Listed are 18 crystals that contain vanadium with their net spin moments per atom, as calculated by HSE06 in the unnamed code. All calculations were performed on structures relaxed with PBEsol. The column of mean atomic mass is derived from the chemical formula alone.

```
crystal          structure  net moment per atom (μB)  mean atomic mass (u)
VCo3N               P4/mmm                     1.159                  48.3
PrVO3     cubic perovskite                     0.800                  48.0
VFeO3                  R3c                     0.600                  31.0
VAlAsN                P3m1                     0.539                  41.7
ZrVN2               P4/mmm                     0.514                  42.5
NbVSe4              P2_1/c                     0.334                  76.6
NbVRu2O8              Immm                     0.333                  39.5
TiV3O8                P2/m                     0.250                  27.4
VTl2CS               P-6m2                     0.204                 100.8
VCdO3                 P4mm                     0.200                  42.3
TiVO4                   Pc                     0.167                  27.1
TiVO4              P-42_1m                     0.167                  27.1
Hf2TiVO8              Pmm2                     0.083                  48.6
Ti3VO8              P6_3mc                     0.083                  26.9
Sr3VO4               Pm-3m                     0.000                  47.2
ZrVN2Cl              I-4m2                     0.000                  41.1
LiVS2                 R-3m                     0.000                  30.5
VCuI2F                P2/m                     0.000                  77.5
```

Although the mean atomic mass is almost equal for PrVO3 and Hf2TiVO8 (48.0 u against 48.6 u), the net spin moment per atom differs clearly, at 0.800 μB and 0.083 μB. No consistent tendency linking the mean atomic mass to the net spin moment per atom is observed in the table. If the table is divided, the 4 crystals that contain nitrogen give a mean net spin moment per atom of 0.553 μB, and the others give 0.230 μB.

These results do not show that every crystal listed can be made. Some of them exist only on paper.